Shear modulus, maximum zone-centre phonon frequency without LO shift and elastic constant C11 for crystals that contain aluminium

Below are the shear modulus, maximum zone-centre phonon frequency without LO shift and elastic constant C11 of 9 crystals that contain aluminium. All values were calculated at the PET-OMat-S level with UPET.

```json
[
  {"crystal": "Al4In3As4P3", "structure": "R3m", "shear modulus (GPa)": 34, "max. phonon at Γ, no LO shift (cm⁻¹)": 429.68, "C11 (GPa)": 114},
  {"crystal": "AlGa5SbP5", "structure": "P3m1", "shear modulus (GPa)": 41, "max. phonon at Γ, no LO shift (cm⁻¹)": 426.46, "C11 (GPa)": 123},
  {"crystal": "Al2NiCu", "structure": "P-6m2", "shear modulus (GPa)": 68, "max. phonon at Γ, no LO shift (cm⁻¹)": 341.38, "C11 (GPa)": 180},
  {"crystal": "AlBSbN", "structure": "R3m", "shear modulus (GPa)": 61, "max. phonon at Γ, no LO shift (cm⁻¹)": 804.44, "C11 (GPa)": 217},
  {"crystal": "Al2FeBiO6", "structure": "R3", "shear modulus (GPa)": 87, "max. phonon at Γ, no LO shift (cm⁻¹)": 691.03, "C11 (GPa)": 324},
  {"crystal": "Li2AlAg", "structure": "Heusler", "shear modulus (GPa)": 16, "max. phonon at Γ, no LO shift (cm⁻¹)": 382.82, "C11 (GPa)": 44},
  {"crystal": "Al2NiAgRu", "structure": "I4mm", "shear modulus (GPa)": 69, "max. phonon at Γ, no LO shift (cm⁻¹)": 334.84, "C11 (GPa)": 223},
  {"crystal": "Al5Ni2", "structure": "R-3m", "shear modulus (GPa)": 46, "max. phonon at Γ, no LO shift (cm⁻¹)": 363.78, "C11 (GPa)": 154},
  {"crystal": "LiAlS2", "structure": "P3m1", "shear modulus (GPa)": 21, "max. phonon at Γ, no LO shift (cm⁻¹)": 554.13, "C11 (GPa)": 86}
]
```

There is a general tendency for the shear modulus to be higher in crystals whose elastic constant C11 is higher, with some departures. An exception is AlBSbN: its elastic constant C11 (217 GPa) is higher than that of Al2NiCu (180 GPa), yet its shear modulus (61 GPa) is lower than that of Al2NiCu (68 GPa). The highest shear modulus in the table belongs to Al2FeBiO6 (87 GPa), and the lowest to Li2AlAg (16 GPa).